### On the change in volume per atom, distance to the site's neighbours and substitution energy of silicon-doped crystals that contain phosphorus

Using UPET 0.3.1 with PET-OMat-S, we computed change in volume per atom, distance to the site's neighbours and substitution energy for 8 silicon-doped crystals that contain phosphorus. The values follow.

<table>
<tr><th>crystal</th><th>crystal structure</th><th>defect</th><th>change in volume (%)</th><th>mean distance to neighbours (Å)</th><th>substitution energy (eV)</th></tr>
<tr><td>Y2PCl3</td><td>P4/mmm</td><td>Si-doped, cell of 24 atoms</td><td>1.54</td><td>2.898</td><td>2.1</td></tr>
<tr><td>In4SbAsP2</td><td>P-42m</td><td>Si-doped, cell of 32 atoms</td><td>-1.64</td><td>2.578</td><td>0.9</td></tr>
<tr><td>Al2SbP</td><td>P-4m2</td><td>Si-doped, cell of 32 atoms</td><td>-0.67</td><td>2.472</td><td>1.1</td></tr>
<tr><td>Al2Ga4As3P3</td><td>P3m1</td><td>Si-doped, cell of 36 atoms</td><td>0.63</td><td>2.417</td><td>1.6</td></tr>
<tr><td>Al4As3P</td><td>R3m</td><td>Si-doped, +3% biaxial strain in the (0001) plane, cell of 32 atoms</td><td>-0.34</td><td>2.413</td><td>1.6</td></tr>
<tr><td>In2AsP</td><td>R3m</td><td>Si-doped, cell of 28 atoms</td><td>-1.99</td><td>2.390</td><td>0.4</td></tr>
<tr><td>Li2PNO2</td><td>Cmc2_1</td><td>Si-doped, cell of 36 atoms</td><td>2.00</td><td>1.688</td><td>0.5</td></tr>
<tr><td>BaZrP2O8</td><td>P-3m1</td><td>Si-doped, cell of 36 atoms</td><td>0.93</td><td>1.634</td><td>0.7</td></tr>
</table>

With 2.1 eV, Si-doped Y2PCl3 tops the table in substitution energy. At the bottom is Si-doped In2AsP, with 0.4 eV. A higher substitution energy mostly goes with a larger distance to the site's neighbours. An exception: Si-doped Al4As3P has the higher substitution energy (1.6 eV against 0.9 eV for Si-doped In4SbAsP2) but a smaller distance to the site's neighbours (2.413 Å against 2.578 Å). Si-doped BaZrP2O8 is another exception: its substitution energy is higher than that of Si-doped In2AsP (0.7 eV against 0.4 eV), yet its distance to the site's neighbours is smaller (1.634 Å against 2.390 Å). Crystals that contain aluminium (3 in all) average 1.4 eV in substitution energy, against 0.9 eV for the remaining ones. All defects are neutral. Their energies refer to atoms exchanged with the pure elements.